For this part of the report, 6 crystals of space group P1 that contain sulfur were calculated with PET-OMAD-S+D3(BJ) in UPET 0.3.1, and their formation energy, lattice parameter c and lattice parameter b are given in the table.

```
crystal       formation energy (eV/atom)  c (Å)  b (Å)
ZnCu2SnSeS3                      -0.4799  6.589  5.383
ZnCu2SnSe2S2                     -0.4202  6.660  5.460
ZnCu2SnSe3S                      -0.3598  6.748  5.522
Si3GeSe4S4                       -0.4951  7.565  5.987
SiGeSe2S2                        -0.4406  7.558  6.036
SiGe3Se4S4                       -0.3828  7.537  6.089
```

The largest lattice parameter b in the table was found for SiGe3Se4S4, at 6.089 Å, while the smallest lattice parameter b was that of ZnCu2SnSeS3, at 5.383 Å. Crystals with a larger lattice parameter b tended to have a larger lattice parameter c as well. SiGe3Se4S4 and Si3GeSe4S4 went against this. With 6.089 Å, SiGe3Se4S4 had a larger lattice parameter b than Si3GeSe4S4, which had 5.987 Å. Even so, the lattice parameter c of SiGe3Se4S4, 7.537 Å, was smaller than that of Si3GeSe4S4, 7.565 Å. For the 3 crystals that contain germanium, the mean lattice parameter b came to 6.037 Å, compared with 5.455 Å for all the others.